Comparing crystals of three elements by mean nearest-neighbour distances

Here the calculated mean nearest-neighbour distances are shown for 10 crystals of three elements. The values come from PBEsol calculations carried out in SIESTA 5.4.2. The mean atomic mass is taken from the formula of each crystal and does not come from the calculations.

| crystal | mean atomic mass (u) | mean nearest-neighbour distance (Å) |
|---|---|---|
| TaWGe (I4mm) | 145.81 | 2.752 |
| Ga4AgAu (Pmn2_1) | 97.29 | 2.658 |
| Al3Cu3Pt2 (P-6m2) | 82.72 | 2.471 |
| HgAl2Se4 (I-4) | 81.49 | 2.463 |
| MgSnSe2 (R-3m) | 75.24 | 2.837 |
| KOs2S6 (Fd-3m) | 67.99 | 2.446 |
| VSnS4 (Imma) | 49.65 | 2.404 |
| ZnGeN2 (P3m1) | 41.51 | 1.886 |
| NbV3O8 (C2/m) | 31.14 | 1.937 |
| Si8GeC (Imm2) | 30.93 | 2.257 |

As a general tendency, the mean atomic mass and the mean nearest-neighbour distance rise together: crystals whose mean atomic mass is higher usually have a larger mean nearest-neighbour distance. One exception is Ga4AgAu compared with MgSnSe2: its mean atomic mass is higher, 97.29 u against 75.24 u, but its mean nearest-neighbour distance of 2.658 Å is smaller than the 2.837 Å of MgSnSe2. Another case that does not follow the tendency is ZnGeN2 compared with Si8GeC. With 41.51 u, ZnGeN2 has the higher mean atomic mass of the two, against 30.93 u for Si8GeC, but its mean nearest-neighbour distance of 1.886 Å is smaller than the 2.257 Å found for Si8GeC. The two ends of the mean nearest-neighbour distance column are MgSnSe2, whose value of 2.837 Å is the largest, and ZnGeN2, whose value of 1.886 Å is the smallest.